### Table: minimum direct gaps for crystals that contain tellurium

This page gives calculated minimum direct gaps for 6 crystals that contain tellurium. The calculations were done in Elk at the PBE+SOC level. We relaxed the structures with PBEsol first and then ran the calculations on them. Unlike the other columns, the mean atomic mass needs no calculation beyond the formula.

| crystal | minimum direct gap (eV) | mean atomic mass (u) |
|---|---|---|
| BeTe (zinc blende) | 3.293 | 68.31 |
| ZnTe (wurtzite) | 1.065 | 96.49 |
| SrTe (rock salt) | 2.175 | 107.61 |
| SnTe (rock salt) | 0.226 | 123.16 |
| Cs2HgTe (Heusler) | 1.866 | 148.50 |
| PbTe (rock salt) | 0.170 | 167.40 |

There is a rough trend that the mean atomic mass is lower where the minimum direct gap is larger. The trend breaks for SrTe and ZnTe. SrTe has a minimum direct gap of 2.175 eV and ZnTe one of 1.065 eV, yet the mean atomic mass is 107.61 u for SrTe and 96.49 u for ZnTe, so higher for SrTe. The minimum direct gap ranges from 0.170 eV for PbTe up to 3.293 eV for BeTe.